Calculated minimum direct gaps for crystals that contain silicon

Values of minimum direct gaps for 17 crystals that contain silicon. They were calculated in VASP 6.6.1 with LAK. The calculations use structures relaxed beforehand with r2SCAN. The column for mean atomic mass is not computed. It is taken from the chemical formula.

```json
[
  {"crystal": "Zr2SiSnO8 (Pmmm)", "mean atomic mass (u)": 38.1, "minimum direct gap (eV)": 2.34},
  {"crystal": "TiSiO4 (P2_1/c)", "mean atomic mass (u)": 23.3, "minimum direct gap (eV)": 2.06},
  {"crystal": "MgSiAsP (I2_12_12_1)", "mean atomic mass (u)": 39.6, "minimum direct gap (eV)": 1.90},
  {"crystal": "SiO2 (rutile)", "mean atomic mass (u)": 20.0, "minimum direct gap (eV)": 6.78},
  {"crystal": "SiGe2Sn (Pm)", "mean atomic mass (u)": 73.0, "minimum direct gap (eV)": 0.21},
  {"crystal": "Si5GeSn2 (Cmm2)", "mean atomic mass (u)": 56.3, "minimum direct gap (eV)": 0.68},
  {"crystal": "Si2Sn3 (Cm)", "mean atomic mass (u)": 82.5, "minimum direct gap (eV)": 0.86},
  {"crystal": "HfSi2GeO8 (P2)", "mean atomic mass (u)": 36.3, "minimum direct gap (eV)": 4.73},
  {"crystal": "Si5Ge3 (Pm)", "mean atomic mass (u)": 44.8, "minimum direct gap (eV)": 1.27},
  {"crystal": "SiGeP2O (P2_1)", "mean atomic mass (u)": 35.7, "minimum direct gap (eV)": 1.99},
  {"crystal": "Hf2SiSnO8 (Pmmm)", "mean atomic mass (u)": 52.6, "minimum direct gap (eV)": 2.88},
  {"crystal": "SiGe2SnO8 (Pmmm)", "mean atomic mass (u)": 35.0, "minimum direct gap (eV)": 2.78},
  {"crystal": "HfSi2GeO8 (Pm)", "mean atomic mass (u)": 36.3, "minimum direct gap (eV)": 2.84},
  {"crystal": "SiCO4 (P-6m2)", "mean atomic mass (u)": 17.3, "minimum direct gap (eV)": 5.54},
  {"crystal": "SiO2 (P6_3/mmc)", "mean atomic mass (u)": 20.0, "minimum direct gap (eV)": 5.59},
  {"crystal": "Zr2HfSiO8 (Amm2)", "mean atomic mass (u)": 43.1, "minimum direct gap (eV)": 4.33},
  {"crystal": "Si4GeSn (Cm)", "mean atomic mass (u)": 50.6, "minimum direct gap (eV)": 0.37}
]
```

The largest minimum direct gap is that of SiO2 (rutile), at 6.78 eV. The smallest minimum direct gap is that of SiGe2Sn, at 0.21 eV. Mean atomic mass and minimum direct gap tend to move in opposite directions. Where the mean atomic mass is higher, the minimum direct gap is mostly smaller. Compare Hf2SiSnO8 with SiGeP2O. Hf2SiSnO8 has the higher mean atomic mass (52.6 u against 35.7 u), but its minimum direct gap is larger (2.88 eV against 1.99 eV). The 11 crystals that contain oxygen have a mean minimum direct gap of 3.81 eV. The others have a mean minimum direct gap of 0.88 eV. Compare HfSi2GeO8 (P2) with SiGeP2O. Mean atomic mass: 36.3 u and 35.7 u, nearly the same. Minimum direct gap: 4.73 eV and 1.99 eV, clearly different.